## Results for crystals of space group Cm: formation energy, net spin moment per atom, mean nearest-neighbour distance and band gap

Below are the formation energy, net spin moment per atom, mean nearest-neighbour distance and band gap of 8 crystals of space group Cm, all calculated with PBE in VASP 6.6.1.

\begin{tabular}{lrrrr}
\hline
crystal & formation energy (eV/atom) & net moment per atom (μB) & mean nearest-neighbour distance (Å) & band gap (eV) \\
\hline
Fe3NiC4 & 0.52 & 0.7 & 1.73 & 0.0 \\
MnSiCO & -0.85 & 0.0 & 1.86 & 1.2 \\
GdGa3O6 & -2.18 & 0.7 & 1.92 & 1.9 \\
GdGa2InO6 & -2.08 & 0.7 & 1.97 & 1.6 \\
MnFeSO & -0.77 & 0.0 & 2.02 & 0.0 \\
CoNi4Cu & 0.04 & 0.7 & 2.47 & 0.0 \\
Ni5Cu & 0.04 & 0.5 & 2.48 & 0.0 \\
Mn2PI & -0.23 & 0.0 & 2.53 & 0.3 \\
\hline
\end{tabular}

Broadly speaking, a crystal with a higher formation energy has a smaller band gap, but the pattern is not strict. Mn2PI and MnFeSO go the other way. The formation energy is −0.23 eV/atom for Mn2PI and −0.77 eV/atom for MnFeSO, so higher for Mn2PI, but the band gap of Mn2PI is larger, 0.3 eV against 0.0 eV. On average, the band gap is 1.2 eV for the 4 crystals that contain oxygen and 0.1 eV for the others.

The band gaps here come from PBE, which usually gives smaller values than measurements do.